Minimum direct gaps of crystals that contain oxygen

This table gives calculated values of minimum direct gaps for 9 crystals that contain oxygen. The calculations were done with TPSS in Quantum ESPRESSO. The crystal structures used here had already been relaxed with r2SCAN, which is a different method. Only the mean atomic mass column was not calculated in this way: it is taken from the formula.

```
crystal	structure	minimum direct gap (eV)	mean atomic mass (u)
Ba2TaAlO6	P4/mmm	1.46	57.9
TiMnO3	R3c	1.52	30.2
WO3	ReO3 type	1.76	58.0
BaCaTi2O6	Amm2	2.61	36.9
BaTiO3	R3m	2.87	46.6
Ba2YNbO6	Fm-3m	3.21	55.2
HfO2	rutile	4.21	70.2
HfO2	Pca2_1	4.84	70.2
B2O3	P3_121	6.96	13.9
```

Of the crystals in the table, B2O3 has the largest minimum direct gap, at 6.96 eV, and Ba2TaAlO6 has the smallest, at 1.46 eV. If you compare the minimum direct gap with the mean atomic mass, you will not find any clear pattern here.